## Calculated maximum atomic spin moment, change in volume per atom and gap between filled and empty levels of point defects in crystals that contain oxygen

Here are 8 point defects in crystals that contain oxygen with their maximum atomic spin moment, change in volume per atom and gap between filled and empty levels. Every value was computed with r2SCAN, and the runs were done in VASP.

```
crystal    crystal structure                      defect  max. spin moment of an atom (μB)  change in volume (%)  gap between filled and empty levels (eV)
Si3GeO8                 Cmmm  Bi-doped, cell of 48 atoms                              0.21                   5.4                                       0.2
ZrHfGe2O8                I-4  Ga-doped, cell of 24 atoms                              0.11                   0.9                                       0.0
ZrTiPb2O6               I4mm                     8.33% F                              0.53                   2.0                                       0.0
Zr3HfO8                I-42m                     8.33% Y                              0.06                   1.0                                       0.0
CaCO3                   R-3c                      25% Cu                              0.70                  -6.4                                       1.3
GeSnO4                 I-4m2  In-doped, cell of 30 atoms                              0.15                   0.9                                       0.0
Mn3O4               I4_1/amd                    16.7% Zn                              4.42                  -2.1                                       0.6
ZrHf3O8                P-4m2                    8.33% Ta                              0.72                  -0.1                                       0.5
```

The mean gap between filled and empty levels is 0.1 eV among the 3 crystals that contain germanium and 0.5 eV among the rest. Crystals with a larger gap between filled and empty levels mostly have a larger maximum atomic spin moment as well, though the trend is not strict. An exception to this trend shows up with Bi-doped Si3GeO8 and ZrTiPb2O6 with 8.33% F. Although Bi-doped Si3GeO8 has the larger gap between filled and empty levels of the two (0.2 eV against 0.0 eV), its maximum atomic spin moment is smaller, at 0.21 μB against 0.53 μB.